Electron affinity, ionisation energy and band gap in a set of films with (11-20) faces

For 8 films with (11-20) faces, the electron affinity, ionisation energy and band gap given below were calculated with PBEsol using CP2K. Each crystal structure had been relaxed with PBE beforehand.

| crystal | crystal structure | film | electron affinity (eV) | ionisation energy (eV) | band gap (eV) |
|---|---|---|---|---|---|
| La2AgIrSb2(11-20) | R3m | 9.5 Å | 3.45 | 3.7 | 0.236 |
| ScAlGaN3(11-20) | P3m1 | 4.6 Å | 3.75 | 4.2 | 0.415 |
| LuYBiAs(11-20) | R3m | 4.2 Å | 3.74 | 4.4 | 0.627 |
| GePb3C2(11-20) | P3m1 | 4.0 Å | 4.15 | 4.7 | 0.509 |
| AlIn4Sb3N2(11-20) | R3m | 4.1 Å | 3.94 | 5.0 | 1.041 |
| AlAgO2(11-20) | R-3m | 7.3 Å | 4.08 | 5.4 | 1.305 |
| InBP2(11-20) | P3m1 | 3.7 Å | 4.56 | 5.4 | 0.859 |
| YAlO3(11-20) | R-3c | 10.6 Å | 2.64 | 6.6 | 3.916 |

Crystals with a larger band gap mostly have a higher ionisation energy as well. LuYBiAs(11-20) and GePb3C2(11-20) go against this tendency: LuYBiAs(11-20) has the larger band gap (0.627 eV against 0.509 eV), yet its ionisation energy, 4.4 eV, is lower than that of GePb3C2(11-20), 4.7 eV. The ionisation energy ranges from 3.7 eV for La2AgIrSb2(11-20) to 6.6 eV for YAlO3(11-20).